Calculations with revPBE in SIESTA provided the maximum gap near the Fermi level and maximum atomic spin moment of the 9 point defects in crystals that contain gallium in the table. Prior to these calculations, the crystal structures were relaxed with PBEsol.

| crystal | crystal structure | defect | max. gap near the Fermi level (eV) | max. spin moment of an atom (μB) |
|---|---|---|---|---|
| AlGaCu2O4 | P-3m1 | Cd-doped, cell of 32 atoms | 1.352 | 0.084 |
| ScGaIn2O6 | R3 | Pb-doped, cell of 40 atoms | 1.450 | 0.219 |
| V3Ga3N8 | Pm | N vacancy (site 5 of 8), cell of 27 atoms | 0.503 | 0.420 |
| GaIn3O6 | R3 | In vacancy (site 1 of 3), cell of 39 atoms | 1.456 | 0.451 |
| Al2GaInO6 | R3 | In vacancy, cell of 39 atoms | 3.072 | 0.462 |
| Al5GaN6 | P31m | 5.56% C | 3.462 | 0.485 |
| GaInO3 | R32 | 16.7% N | 0.548 | 0.726 |
| ZnGa2S4 | I-4 | Co-doped, cell of 35 atoms | 1.207 | 2.444 |
| GaAl3N4 | P3m1 | Fe-doped, cell of 32 atoms | 0.782 | 3.873 |

Of the crystals in the table, Fe-doped GaAl3N4 has the largest maximum atomic spin moment (3.873 μB) and Cd-doped AlGaCu2O4 the smallest maximum atomic spin moment (0.084 μB). Sorting the crystals by maximum gap near the Fermi level does not produce any clear ordering in maximum atomic spin moment.